The table below lists the electron affinity and band gap of 10 films that contain aluminium, calculated with PBE in CP2K 2026.2. The structures themselves were relaxed with PBEsol, not with the method used for the values.

```
crystal                crystal structure                    film  electron affinity (eV)  band gap (eV)
Al2SiO5(001)                        Cmcm                   4.5 Å                     2.3            2.8
ScAlN2(110)                       P4/mmm                  10.7 Å                     2.4            1.3
AlPO4(100)                           I-4                   5.1 Å                     2.6            5.8
AlN(10-10)                      wurtzite                  13.5 Å                     2.9            2.8
GaAl3N4(100)                      Pmn2_1                   7.8 Å                     3.2            2.5
AlGa2Bi3(100)                      I-4m2                   4.5 Å                     3.8            0.7
Al4AsP3(010)                          Cm                   3.9 Å                     3.8            2.2
Sc5Al5In10As4N16(010)                  –  8 Å, As at the surface                     4.4            1.1
AlIn3N4(11-20)                      P3m1                   5.1 Å                     4.7            0.5
AlAuS3(010)                           Cc                   5.6 Å                     5.1            1.1
```

In most cases a crystal with a larger electron affinity than another has a smaller band gap. An exception is AlN(10-10): its electron affinity is larger than that of ScAlN2(110) (2.9 eV against 2.4 eV), yet its band gap is larger (2.8 eV against 1.3 eV). The largest electron affinity in the table belongs to AlAuS3(010) (5.1 eV), the smallest to Al2SiO5(001) (2.3 eV).